## A look at ionisation energy and electron affinity in films with (110) faces

The following table brings together 11 films with (110) faces, with ionisation energy and electron affinity for each, as calculated with LAK in the program VASP. Before these calculations, the crystal structures had been relaxed with a different method, r2SCAN.

| crystal | crystal structure | film | ionisation energy (eV) | electron affinity (eV) |
|---|---|---|---|---|
| LiCl(110) | rock salt | 8.9 Å | 7.1 | 1.38 |
| SrCaTe2(110) | P4/mmm | 12.9 Å | 4.8 | 2.48 |
| AlPO4(110) | C222_1 | 10.2 Å | 8.5 | 2.61 |
| Ba2YNbO6(110) | Fm-3m | 6.0 Å | 5.2 | 2.75 |
| Ti2GaPt2Sb(110) | I-42d | 10.7 Å | 4.2 | 4.18 |
| InAgSe2(110) | I-42d | 8.6 Å | 5.9 | 4.32 |
| InAs(110) | zinc blende | 6.4 Å | 5.2 | 4.33 |
| Si2GeC(110) | I-42d | 8.8 Å | 4.9 | 4.77 |
| GaP(110) | zinc blende | 5.8 Å | 5.8 | 4.84 |
| HfSnO4(110) | I4_1md | 9.6 Å | 8.2 | 5.16 |
| HgS(110) | zinc blende | 22.9 Å | 5.8 | 5.34 |

At one end of the range stands HgS(110), whose electron affinity of 5.34 eV is the largest here. At the other end is LiCl(110), with 1.38 eV. The electron affinity and the ionisation energy show no clear connection in this table.